VASP 6.6.1 was used to calculate formation energy and lattice parameter a at the RPBE level for 7 crystals of space group Pm-3m that contain nitrogen, and the table reports the values obtained. The mean atomic mass is not a calculated result. It follows directly from the chemical formula.

| crystal | mean atomic mass (u) | formation energy (eV/atom) | a (Å) |
|---|---|---|---|
| Hf3NbN4 | 85.55 | −1.35 | 4.5394 |
| Nb4C3N | 52.71 | −0.57 | 4.5124 |
| HfNb3N4 | 64.15 | −0.92 | 4.4956 |
| Sc3AlN4 | 27.23 | −1.44 | 4.4676 |
| Ti4C3N | 30.19 | −1.06 | 4.3389 |
| ScAl3N4 | 22.74 | −1.07 | 4.2436 |
| Al3NiN | 30.73 | −0.14 | 3.9411 |

Of all entries, Hf3NbN4 has the largest lattice parameter a, 4.5394 Å, and Al3NiN the smallest, 3.9411 Å. The data show a tendency for a higher mean atomic mass to go with a larger lattice parameter a. Compare Al3NiN (mean atomic mass 30.73 u, lattice parameter a 3.9411 Å) with Sc3AlN4 (mean atomic mass 27.23 u, lattice parameter a 4.4676 Å). Here the crystal with the higher mean atomic mass has the smaller lattice parameter a. Splitting the table into the 3 crystals that contain niobium and the remainder gives mean lattice parameters a of 4.5158 Å and 4.2478 Å, respectively.